### Effective electron mass and band gap for a set of crystals that contain gold

The table below holds the effective electron mass and band gap for 11 crystals that contain gold. All values are computed with PBEsol in GPAW.

```
crystal,electron mass (mₑ),band gap (eV)
AuAsP2O7 (C2),1.477,2.028
AuSi2N3 (Cmc2_1),1.267,1.714
CaAu2O4 (I4_1/a),2.469,1.599
SrAu2O4 (I4_1/a),2.279,1.523
Au3AsS3 (R3c),0.298,1.151
Au6SbAsS6 (R3),0.294,0.998
CsRbAu2Te2 (P2/m),0.367,0.963
KAuO2 (P2_1/c),0.803,0.878
Cu5AuI6 (P3m1),0.131,0.766
K10Au2AsP3 (P3m1),0.269,0.512
ZrCdAu6Se6 (R3),0.209,0.433
```

I find the largest effective electron mass for CaAu2O4 (2.469 mₑ) and the smallest effective electron mass for Cu5AuI6 (0.131 mₑ). Crystals with a larger effective electron mass mostly have a larger band gap as well. Against this tendency, the band gap of CaAu2O4 (1.599 eV) is smaller than that of AuAsP2O7 (2.028 eV), although CaAu2O4 has a larger effective electron mass (2.469 mₑ against 1.477 mₑ). Of the crystals in the table, 4 contain oxygen. Their mean effective electron mass is 1.757 mₑ, while the others average 0.405 mₑ.